For 10 crystals of space group Cm, the refractive index, effective electron mass and band gap shown below come from calculations with PBEsol, run in VASP 6.6.1.

| crystal | long-wavelength refractive index | electron mass (mₑ) | band gap (eV) |
|---|---|---|---|
| KPTeH2O3 | 1.829 | 0.6 | 2.94 |
| RbPTeH2O3 | 1.814 | 0.6 | 2.83 |
| GaAl3N4 | 2.200 | 0.3 | 3.46 |
| Li4SiGeO6 | 1.698 | 0.6 | 4.16 |
| As2PN5 | 2.526 | 0.3 | 1.89 |
| Be3CdTe4 | 2.801 | 0.4 | 1.65 |
| CsPTeH2O3 | 1.820 | 0.7 | 2.67 |
| CuAg2SeC3S2N3 | 2.048 | 0.5 | 1.92 |
| HfCd2SiO6 | 2.231 | 0.3 | 1.93 |
| Y2Tl2TeS3 | 2.970 | 1.1 | 1.34 |

Y2Tl2TeS3 tops the list for refractive index with 2.970, while Li4SiGeO6 comes last with 1.698. By and large, the larger the band gap, the lower the refractive index. Not every pair fits. With a band gap of 3.46 eV, GaAl3N4 is ahead of CsPTeH2O3 at 2.67 eV, but its refractive index of 2.200 is higher than the 1.820 of CsPTeH2O3. Calculations with PBEsol generally underestimate band gaps compared with measurement.